We consider 8 crystals of space group P-43m that contain phosphorus. For each of them, density and lattice parameter a were calculated with PBE+D4, using CP2K.

| crystal | density (g/cm³) | a (Å) |
|---|---|---|
| B4Sb3P | 5.68 | 5.047 |
| Ga4AsP3 | 4.45 | 5.505 |
| B4SbP3 | 4.18 | 4.681 |
| BaNaIn3P4 | 3.97 | 6.408 |
| NaSrIn3P4 | 3.85 | 6.297 |
| NaCaIn3P4 | 3.71 | 6.194 |
| AlGa3P4 | 3.70 | 5.447 |
| Al3GaP4 | 2.81 | 5.451 |

Now we compare the density with the lattice parameter a. In this table, no clear relation between them can be seen.